# Band gap and effective electron mass calculated for crystals of four elements

Calculated values of the band gap and effective electron mass are reported for 10 crystals of four elements. GPAW with local orbitals was used throughout, with PBEsol as the method. The values of the mean atomic mass follow from the formula of each crystal and are not computed quantities.

| crystal | structure | mean atomic mass (u) | band gap (eV) | electron mass (mₑ) |
|---|---|---|---|---|
| Sc2SiGeO7 | Cm | 28 | 4.34 | 2.23 |
| ZrHf4SnO12 | I222 | 62 | 3.89 | 1.11 |
| Mg2GeH2O5 | Imm2 | 20 | 3.62 | 0.44 |
| In2SiGeO7 | Cm | 40 | 2.35 | 0.28 |
| Au5PS4Cl2 | Cm | 101 | 1.26 | 0.43 |
| Zn2CdSeS2 | Imm2 | 64 | 1.19 | 0.12 |
| MgZnCd2Se4 | Pm | 79 | 1.05 | 0.10 |
| ZnCd2SeS2 | Imm2 | 72 | 1.05 | 0.10 |
| MgPbTeSe | P3m1 | 110 | 0.90 | 0.39 |
| Al2InSb2As | Imm2 | 81 | 0.54 | 0.06 |

On the whole, crystals with a larger effective electron mass are found to have a larger band gap. A deviation is observed for MgPbTeSe compared with Zn2CdSeS2. Its effective electron mass is larger (0.39 mₑ against 0.12 mₑ), but its band gap (0.90 eV) is smaller than that of Zn2CdSeS2 (1.19 eV). Of all entries, Sc2SiGeO7 shows the largest band gap (4.34 eV) and Al2InSb2As the smallest (0.54 eV). For the 4 crystals that contain oxygen, the band gap averages 3.55 eV, against 1.00 eV for all other entries.